Distance to the site's neighbours and change in volume per atom of nickel-doped crystals

Calculations with PET-OMat-S in UPET 0.3.1 give the distance to the site's neighbours and change in volume per atom of 18 nickel-doped crystals, collected in the table below.

\begin{tabular}{lrrrr}
\hline
crystal & crystal structure & defect & mean distance to neighbours (Å) & change in volume (\%) \\
\hline
PdPt2 & I4/mmm & Ni-doped, cell of 27 atoms & 2.7551 & -0.945 \\
Mo & bcc & Ni-doped, cell of 32 atoms & 2.7398 & -0.830 \\
Ru & fcc & Ni-doped, cell of 27 atoms & 2.6972 & -0.661 \\
MnSe & rock salt & Ni-doped, cell of 28 atoms & 2.6291 & -2.360 \\
GaSb & zinc blende & Ni-doped, cell of 32 atoms & 2.4874 & -1.785 \\
MnAlFe2 & Immm & Ni-doped, +0.75\% biaxial strain in the (100) plane, cell of 32 atoms & 2.4650 & 0.028 \\
LaPd2As2 & I4/mmm & Ni-doped, cell of 25 atoms & 2.4098 & -1.255 \\
CuS2 & Pa-3 & Ni-doped, cell of 24 atoms & 2.3524 & -1.175 \\
RhP2 & P2\_1/c & Ni-doped, cell of 36 atoms & 2.3295 & -0.728 \\
ZnS & P6\_3mc & Ni-doped, cell of 36 atoms & 2.2946 & -0.558 \\
CuInS2 & I-42d & Ni-doped, cell of 40 atoms & 2.2605 & -2.190 \\
BaSnO3 & cubic perovskite & Ni-doped, cell of 35 atoms & 2.1097 & -0.324 \\
Ba2HfTiO6 & Amm2 & Ni-doped, cell of 40 atoms & 2.0802 & -0.340 \\
BaSrTiSnO6 & I-4 & Ni-doped, cell of 40 atoms & 2.0429 & 0.374 \\
GaInO3 & P6\_3/mmc & Ni-doped, cell of 40 atoms & 2.0280 & 0.375 \\
MgZnO2 & P3m1 & Ni-doped, cell of 36 atoms & 2.0016 & -0.172 \\
MgZn2O3 & P3m1 & Ni-doped, cell of 36 atoms & 1.9964 & -0.161 \\
CuRhO2 & R-3m & Ni-doped, cell of 28 atoms & 1.8773 & 0.153 \\
\hline
\end{tabular}

As a rule, the distance to the site's neighbours falls as the change in volume per atom rises in this table. Ni-doped Ru and Ni-doped CuInS2 go against this tendency. Ni-doped Ru has the larger change in volume per atom (-0.661 % against -2.190 %), yet its distance to the site's neighbours is larger than that of Ni-doped CuInS2: 2.6972 Å compared with 2.2605 Å. A further case is Ni-doped MnAlFe2 set beside Ni-doped ZnS. Here the larger change in volume per atom belongs to Ni-doped MnAlFe2, 0.028 % against -0.558 %, yet Ni-doped MnAlFe2 comes out with a distance to the site's neighbours of 2.4650 Å, which is larger than the 2.2946 Å of Ni-doped ZnS. The 7 crystals that contain oxygen have a mean change in volume per atom of -0.014 %, the others one of -1.133 %.